## On the mean nearest-neighbour distance, formation energy and density of crystals of space group Cm

In this table you will find 18 crystals of space group Cm. I computed their mean nearest-neighbour distance, formation energy and density with PBEsol, running SIESTA 5.4.2. Unlike the other values, the mean atomic mass follows from the chemical formula and not from the calculations.

| crystal | mean atomic mass (u) | mean nearest-neighbour distance (Å) | formation energy (eV/atom) | density (g/cm³) |
|---|---|---|---|---|
| In2AsN | 79.6 | 2.2998 | -0.0924 | 6.196 |
| Cd2Hg3Te4Se | 141.6 | 2.7702 | -0.2180 | 6.936 |
| InB4Sb5 | 76.7 | 2.3365 | 0.3923 | 6.133 |
| MgCd3Te4 | 109.0 | 2.7928 | -0.3911 | 5.369 |
| La4B2N3O2 | 59.2 | 1.9408 | -1.9996 | 6.788 |
| Ni3Sn2Sb2 | 93.9 | 2.5798 | -0.1645 | 8.672 |
| Al2AsN | 35.7 | 2.0523 | -0.8373 | 3.797 |
| K2TaNbO6 | 44.8 | 2.1089 | -2.7670 | 5.839 |
| Mg2CdHgTe4 | 109.0 | 2.8054 | -0.5167 | 5.287 |
| WSiSn | 110.2 | 2.6645 | 0.1177 | 11.069 |
| Ge3Sn2 | 91.1 | 2.5539 | 0.0307 | 5.404 |
| HfTi2WO8 | 48.8 | 1.9013 | -2.9466 | 6.362 |
| Ga4BiSb3 | 106.6 | 2.6740 | -0.0674 | 5.927 |
| HfGe3O8 | 43.7 | 1.8542 | -2.0838 | 6.049 |
| NaLi2Sc3N3Cl3 | 26.7 | 2.2877 | -1.9247 | 3.022 |
| Na4SiGeO6 | 24.1 | 1.8898 | -2.1707 | 2.975 |
| HfSeS | 96.5 | 2.5673 | -1.5669 | 6.901 |
| NiCu4Ag | 70.1 | 2.5122 | 0.1051 | 9.645 |

- As a rough rule, the higher the mean atomic mass, the larger the mean nearest-neighbour distance, with some exceptions.
- Compare HfTi2WO8 and NaLi2Sc3N3Cl3. The mean atomic mass is 48.8 u for HfTi2WO8 and 26.7 u for NaLi2Sc3N3Cl3, the mean nearest-neighbour distance 1.9013 Å and 2.2877 Å. Here the crystal with the higher mean atomic mass has the smaller mean nearest-neighbour distance, contrary to the trend.
- At one end of the range in mean nearest-neighbour distance stands Mg2CdHgTe4 with 2.8054 Å, at the other HfGe3O8 with 1.8542 Å.